Table of volume per atom and band gap for crystals that contain bromine

Calculations with optB88-vdW in SIESTA were carried out for 9 crystals that contain bromine, and the resulting volume per atom and band gap are collected below. The mean atomic mass follows directly from the formula of each crystal and is not a calculated result.

```
crystal                    volume per atom (Å³)  mean atomic mass (u)  band gap (eV)
Ca2H2BrCl (P4mm)                          17.92                 32.92            4.1
Ni2SBr2O (Pmm2)                           18.35                 54.21            0.0
Sr2BrN (R-3m)                             24.54                 67.29            2.0
BaBrF (P4/nmm)                            25.71                 78.74            5.2
ZrBr3 (P6_3/mcm)                          30.77                 82.73            0.0
Cd2AsBr (R3m)                             30.78                 94.91            0.0
TaBiBr8 (P2/m)                            31.81                102.92            0.5
KHgBr3 (cubic perovskite)                 34.56                 95.88            0.0
RbPbI2Br (Pmmm)                           44.24                125.27            2.1
```

The volume per atom is largest for RbPbI2Br, with 44.24 Å³, and smallest for Ca2H2BrCl, with 17.92 Å³. A higher mean atomic mass mostly goes with a larger volume per atom. One departure from this is found for TaBiBr8 compared with KHgBr3. The mean atomic mass is higher for TaBiBr8 (102.92 u against 95.88 u), but the volume per atom is smaller (31.81 Å³ against 34.56 Å³).